For 6 single layers, the ionisation energy and band gap are given in the following table. The values were obtained from calculations with vdW-DF-C09 in SIESTA. Before these calculations, the crystal structures had been relaxed with r2SCAN+D3(BJ).

| crystal | ionisation energy (eV) | band gap (eV) |
|---|---|---|
| ScCl3 | 8.000 | 3.802 |
| ZrHf2TiS8 | 6.222 | 0.674 |
| Zr3Se2S4 | 6.159 | 0.900 |
| SnH4N2F2 | 6.138 | 3.846 |
| ZrHf4Se10 | 5.715 | 0.616 |
| GaIn5Te3Se3 | 5.548 | 1.525 |

In this table, ionisation energy and band gap are not related in any clear way. For ScCl3, the ionisation energy is highest in the table, at 8.000 eV. For GaIn5Te3Se3, it is lowest, at 5.548 eV. For the 3 crystals that contain selenium, the ionisation energy averages 5.807 eV. The remaining crystals average 6.787 eV.